### Calculated densities of states near the Fermi level for crystals that contain tantalum

Collected here are 6 crystals that contain tantalum together with their densities of states near the Fermi level, as calculated in GPAW 26.7.0 with PW91+SOC. The geometries were taken from an earlier relaxation with PBEsol, a method different from the one used here. Unlike the other columns, the mean atomic mass is not calculated but taken from the chemical formula.

```
crystal          mean atomic mass (u)  DOS within 0.2 eV of the Fermi level (states/eV per atom)
TaNb3Se6 (Pm)                    93.3                                                      0.423
TaN (WC type)                    97.5                                                      0.024
TaP (WC type)                   106.0                                                      0.140
ZrTaZnPd (P4mm)                 111.0                                                      1.008
ZrTaZnIr (P4mm)                 132.4                                                      0.811
ZrTaZnPt (P4mm)                 133.2                                                      0.907
```

Among these crystals, TaN has the lowest density of states near the Fermi level, 0.024 states/eV per atom, and ZrTaZnPd the highest, 1.008 states/eV per atom. On the whole, the mean atomic mass is higher where the density of states near the Fermi level is higher, although the rule is not strict.

TaNb3Se6 and TaN provide a counterexample. The density of states near the Fermi level of TaNb3Se6 is higher (0.423 states/eV per atom against 0.024 states/eV per atom), but the mean atomic mass of TaNb3Se6 is lower (93.3 u against 97.5 u). If we separate the 3 crystals that contain zirconium from the rest, their mean density of states near the Fermi level is 0.909 states/eV per atom, compared with 0.196 states/eV per atom for the rest.